**Density of states near the Fermi level and lattice parameter a for a set of crystals of the CsCl type that contain ruthenium**

For 6 crystals of the CsCl type that contain ruthenium we computed the density of states near the Fermi level and lattice parameter a at the PBE+rVV10L level in VASP. The results are given in the following table. The mean atomic mass in the table comes straight from the formula, not from the calculations.

| crystal | DOS within 0.2 eV of the Fermi level (states/eV per atom) | mean atomic mass (u) | a (Å) |
|---|---|---|---|
| AlRu | 0.81 | 64.03 | 2.997 |
| RuSi | 0.15 | 64.58 | 2.932 |
| ScRu | 0.94 | 73.01 | 3.200 |
| TiRu | 0.26 | 74.47 | 3.071 |
| NbRu | 1.63 | 96.99 | 3.171 |
| TaRu | 1.54 | 141.01 | 3.165 |

For the density of states near the Fermi level, the range runs from 0.15 states/eV per atom for RuSi up to 1.63 states/eV per atom for NbRu. As a rule of thumb for this table, the larger the lattice parameter a, the higher the density of states near the Fermi level, although the trend is not strict. For ScRu against NbRu it works the other way: the larger lattice parameter a belongs to ScRu (3.200 Å against 3.171 Å), but the density of states near the Fermi level of ScRu is lower (0.94 states/eV per atom against 1.63 states/eV per atom).